Computed effective electron mass and minimum direct gap for crystals of space group F-43m

We ran GLLB-SC in GPAW 26.7.0 on 11 crystals of space group F-43m. What came out is the effective electron mass and minimum direct gap you see in the table. The geometries here were relaxed with PBEsol first. These calculations used them as they were.

| crystal | electron mass (mₑ) | minimum direct gap (eV) |
|---|---|---|
| HfSi5N8 | 0.53 | 5.9 |
| ZrSi5N8 | 0.55 | 5.9 |
| Si5SnN8 | 0.50 | 5.8 |
| CsKAgBiBr6 | 0.29 | 3.4 |
| Si4GePbN8 | 0.22 | 3.2 |
| Si5GeN8 | 0.40 | 5.8 |
| BaNaZrBiO6 | 0.40 | 3.4 |
| HfSi4GeN8 | 0.30 | 4.9 |
| ZrSiO4 | 0.71 | 9.1 |
| SiGe5N8 | 0.39 | 3.8 |
| HfSiO4 | 0.69 | 9.6 |

Which crystal has the largest effective electron mass? That's ZrSiO4, at 0.71 mₑ. The smallest belongs to Si4GePbN8, at 0.22 mₑ. Now compare the minimum direct gap with the effective electron mass. A larger minimum direct gap mostly comes with a larger effective electron mass.

But look at HfSi4GeN8 and BaNaZrBiO6. HfSi4GeN8 has the larger minimum direct gap, 4.9 eV against 3.4 eV. Yet its effective electron mass is smaller: 0.30 mₑ against 0.40 mₑ. Mean effective electron mass: 0.60 mₑ for the 3 crystals that contain oxygen, 0.40 mₑ for the others.